Calculations with LDA in Elk gave the minimum direct gaps of the 6 crystals of space group P-6m2 in this table. The structures had been relaxed beforehand with a different method, PBEsol. Only the mean atomic mass is taken from the formula. The calculations do not supply it.

| crystal | minimum direct gap (eV) | mean atomic mass (u) |
|---|---|---|
| Na2LiCuSe2 | 0.206 | 45.73 |
| SiGe | 0.427 | 50.36 |
| MgZnO2 | 1.980 | 30.42 |
| Mg3SeS2 | 2.020 | 36.00 |
| Ba3SeS2 | 2.062 | 92.51 |
| Ca3SeS2 | 2.393 | 43.89 |

Here the mean atomic mass does not follow the minimum direct gap in any clear pattern. For the 3 crystals that contain sulfur, the mean minimum direct gap is 2.158 eV. For the rest it is 0.871 eV. The largest minimum direct gap belongs to Ca3SeS2, at 2.393 eV, and the smallest minimum direct gap to Na2LiCuSe2, at 0.206 eV.